We calculated the formation energies of 18 crystals that contain sulfur with r2SCAN+rVV10, using VASP 6.6.1. The results are shown in the table below. The column with the mean atomic mass is different from the others, because it depends only on the formula and not on any calculation.

```
crystal              mean atomic mass (u)  formation energy (eV/atom)
HfSnS4 (P3m1)                          71                       −1.23
NbMoS4 (Cm)                            53                       −1.16
CaAg2S2 (P-3m1)                        64                       −1.07
CdS (zinc blende)                      72                       −0.81
HfMoTe2S2 (P-6m2)                      99                       −0.70
TaPt2S6 (C2/m)                         85                       −0.67
WMo2Te2Se2S2 (P3m1)                    95                       −0.61
CdS (WC type)                          72                       −0.54
WSnS4 (P-6m2)                          72                       −0.51
GeSnS4 (P-3m1)                         53                       −0.43
Al3SbSeS2 (Cm)                         49                       −0.38
PtReS4 (C2/m)                          85                       −0.36
W3Te4S2 (P1)                          125                       −0.36
Bi3SbTe4S2 (Cm)                       132                       −0.29
Ge2SnSb2S6 (R3m)                       64                       −0.28
GeSb2S4 (R3m)                          63                       −0.26
GeSeS (P6_3mc)                         61                       −0.24
HS (rock salt)                         17                        1.19
```

In this table, the formation energy and the mean atomic mass do not seem to be related in any clear way. Among these crystals, the formation energy is highest for HS, where it reaches 1.19 eV/atom. It is lowest for HfSnS4, at −1.23 eV/atom.